For 12 crystals of space group F-43m that contain thallium, the formation energy, lattice parameter a and elastic constant C44 were calculated with PET-OMat-S, using UPET 0.3.1, and are given in the following table.

\begin{tabular}{lrrr}
\hline
crystal & formation energy (eV/atom) & a (Å) & C44 (GPa) \\
\hline
Mg2GaTl & 0.03 & 7.1657 & 10.02 \\
Li2InTl & -0.17 & 7.0697 & 10.13 \\
MgZrTlAg & -0.04 & 6.9714 & 35.34 \\
Na2InTl & -0.13 & 7.5821 & 13.26 \\
MgTiTlAg & 0.06 & 6.8011 & 42.68 \\
K2InTl & -0.06 & 8.2326 & 2.66 \\
LiTlCuAu & -0.16 & 6.4600 & 35.05 \\
MgScTlAg & -0.25 & 6.9545 & 41.15 \\
MgHfTlAg & 0.05 & 6.9451 & 34.28 \\
Mg2AlTl & 0.12 & 7.1390 & 14.53 \\
Mg2InTl & 0.03 & 7.4408 & 9.09 \\
TiMnTlPt & -0.06 & 6.4773 & 47.36 \\
\hline
\end{tabular}

The elastic constant C44 ranges from 2.66 GPa for K2InTl to 47.36 GPa for TiMnTlPt. The elastic constant C44 and the lattice parameter a tend to move in opposite directions across the table. The tendency does not hold for MgZrTlAg and MgHfTlAg. With an elastic constant C44 of 35.34 GPa, MgZrTlAg exceeds MgHfTlAg (34.28 GPa), but the lattice parameter a of MgZrTlAg, 6.9714 Å, is larger than that of MgHfTlAg, 6.9451 Å.